### Computed values of defect formation energy and outward shift of the neighbours for point defects in crystals that contain germanium

Calculations with PET-OMAD-S in UPET give the defect formation energy and outward shift of the neighbours listed below for 14 point defects in crystals that contain germanium.

```
crystal,crystal structure,defect,defect formation energy (eV),mean outward shift of neighbours (Å)
CuGeAs,half-Heusler,"As-on-Cu antisite, cell of 24 atoms",1.207,0.134
SiGe4Sn,P3m1,"Sn-on-Ge antisite (next to 3 Ge and 1 Sn), cell of 24 atoms",0.107,0.113
Ca2Pd3Ge,R-3m,"Ca-on-Ge antisite, cell of 24 atoms",2.202,0.102
Ti5Ge3,P6_3/mcm,"Ge-on-Ti antisite (8-fold site), cell of 32 atoms",3.934,0.039
Ti9WGe6,Amm2,"W-on-Ti antisite (site 4 of 4), cell of 32 atoms",1.368,0.007
Al2Ga2PdGe,R3m,"Ga-on-Al antisite (10-fold site), cell of 24 atoms",0.247,0.007
Si3GeSn2,P3m1,"Si-on-Ge antisite, cell of 24 atoms",0.093,-0.032
Si6GeC5,P31m,"C vacancy (site 2 of 2), cell of 35 atoms",2.697,-0.041
GeO2,Pbcn,"O vacancy, cell of 23 atoms",1.879,-0.058
Ge2Sn,P3m1,"Ge-on-Sn antisite (site 2 of 2), cell of 24 atoms",-0.097,-0.123
Si3Ge5,P3m1,"Si vacancy (site 3 of 3), cell of 31 atoms",2.492,-0.170
SiGe2Sn,Pm,"Ge vacancy (site 6 of 6), cell of 23 atoms",1.461,-0.314
Si7Ge,P-43m,"Ge vacancy, cell of 31 atoms",3.427,-0.401
SiGeSn,Pm,"Sn vacancy (next to 2 Ge, 1 Si and 1 Sn), cell of 23 atoms",2.156,-0.529
```

The defect formation energy is highest for the Ge-on-Ti antisite in Ti5Ge3, at 3.934 eV, and lowest for the Ge-on-Sn antisite in Ge2Sn, at -0.097 eV. Within this table, the defect formation energy and the outward shift of the neighbours appear to be unrelated. All defects considered are neutral. Their energies are given for atoms exchanged with the pure elements.